For 13 crystals that contain iron, the bulk modulus, formation energy and maximum zone-centre phonon frequency without LO shift were calculated in MACE 0.3.16 at the MACE-MPA-0 level and are listed below.

| crystal | bulk modulus (GPa) | formation energy (eV/atom) | max. phonon at Γ, no LO shift (cm⁻¹) |
|---|---|---|---|
| CrFeB7C (Pm) | 246.32 | -0.122 | 779.01 |
| FeMoB2 (Pmc2_1) | 251.72 | -0.379 | 721.07 |
| Fe4CoNi (Amm2) | 194.66 | -0.003 | 277.43 |
| ScFe5 (P6/mmm) | 124.14 | -0.059 | 263.52 |
| Fe3Ni2Pt (Pmma) | 184.58 | -0.109 | 249.73 |
| FeCo2Sn3 (Cmmm) | 118.04 | -0.068 | 232.57 |
| Fe3Ni2Re3 (Amm2) | 224.72 | 0.043 | 231.45 |
| FeCoNi (Imm2) | 171.99 | 0.005 | 222.33 |
| Fe3Mo3Sn2 (P-6m2) | 117.67 | 0.170 | 218.28 |
| FeW3 (Fm-3m) | 275.01 | 0.162 | 215.70 |
| FeCo6Pt (P4/mmm) | 188.78 | -0.006 | 211.88 |
| FeNiRu2 (C2/m) | 215.14 | 0.143 | 202.45 |
| Fe2Au3 (I4/mmm) | 141.68 | 0.141 | 193.68 |

Maximum zone-centre phonon frequency without LO shift and formation energy tend to move in opposite directions here, with some exceptions. Compare Fe4CoNi with FeCo2Sn3. The maximum zone-centre phonon frequency without LO shift of Fe4CoNi is higher (277.43 cm⁻¹ against 232.57 cm⁻¹), yet its formation energy (-0.003 eV/atom) is higher than that of FeCo2Sn3 (-0.068 eV/atom). At the top of the formation energy range sits Fe3Mo3Sn2 with 0.170 eV/atom. At the bottom is FeMoB2 with -0.379 eV/atom.